**Point defects in crystals that contain bismuth: maximum gap near the Fermi level, distance to the site's neighbours and change in volume per atom**

The table lists maximum gap near the Fermi level, distance to the site's neighbours and change in volume per atom for 7 point defects in crystals that contain bismuth. All values were calculated at the PBEsol level with VASP.

```
crystal      crystal structure                      defect  max. gap near the Fermi level (eV)  mean distance to neighbours (Å)  change in volume (%)
ZrCoBi            half-Heusler  Pb-doped, cell of 24 atoms                                0.94                           2.6781                 0.132
Ru2BiAsO6                   R3   P-doped, cell of 40 atoms                                0.67                           1.7406                 0.713
Li2Mg2BiAs               P-4m2                    12.5% Sn                                0.33                           2.7963                −0.340
CuBiSeO                 P4/nmm  Br-doped, cell of 32 atoms                                0.31                           3.1065                 3.281
Bi3SbTe4Se2                 Cm                    12.5% As                                0.22                           2.8479                −3.000
Bi2SeO2                 I4/mmm                      25% Pb                                0.69                           2.4017                 0.600
LaSc2BiO6                   R3                      25% Zr                                1.85                           2.0980                 0.083
```

Among the crystals listed, maximum gap near the Fermi level is largest for LaSc2BiO6 with 25% Zr and smallest for Bi3SbTe4Se2 with 12.5% As, with 1.85 eV and 0.22 eV respectively. In most cases, the larger the distance to the site's neighbours, the smaller the maximum gap near the Fermi level. Pb-doped ZrCoBi and P-doped Ru2BiAsO6 do not follow this tendency. The distance to the site's neighbours of Pb-doped ZrCoBi is larger (2.6781 Å vs. 1.7406 Å), yet its maximum gap near the Fermi level is larger than that of P-doped Ru2BiAsO6 (0.94 eV vs. 0.67 eV). For the 3 entries that contain selenium, the mean maximum gap near the Fermi level is 0.41 eV. It is 0.95 eV for all other entries.